# Table of net spin moments per atom for crystals that contain neodymium

The table lists the net spin moments per atom of 16 crystals that contain neodymium, calculated with PBE in FLEUR. We relax all structures with PBEsol before these calculations. The calculations do not produce the mean atomic mass. The formula determines it.

```
crystal           structure  mean atomic mass (u)  net moment per atom (μB)
Nd2CuO4              I4/mmm                 59.43                     0.811
Ba2NdNbO6              C2/m                 60.78                     0.300
NdIrO3     cubic perovskite                 76.89                     0.615
NaNdMgHg              F-43m                 98.03                     1.028
NdIr3B2              P6/mmm                123.75                     0.557
Nd2SeO2               P-3m1                 79.89                     1.200
Nd2O3                 P-3m1                 67.30                     1.200
LaNdS2               P4/mmm                 86.82                     0.923
NdGaO3                 R-3c                 52.39                     0.600
RbNdTe2                R-3m                121.23                     0.750
NdAlO3     cubic perovskite                 43.84                     0.600
LaNd3S4               Pm-3m                 87.48                     1.377
CsNdTe2                R-3m                133.09                     0.750
KNdTe2                 R-3m                109.63                     0.750
NdSb              rock salt                133.00                     0.000
NdAl3NiPd          P6_3/mmc                 65.05                     0.559
```

The table shows no clear relation between the mean atomic mass and the net spin moment per atom. CsNdTe2 and NdSb have nearly the same mean atomic mass, 133.09 u and 133.00 u, but clearly different net spin moments per atom, 0.750 μB and 0.000 μB.

These calculations do not establish that every crystal here can be made. Some exist only on paper.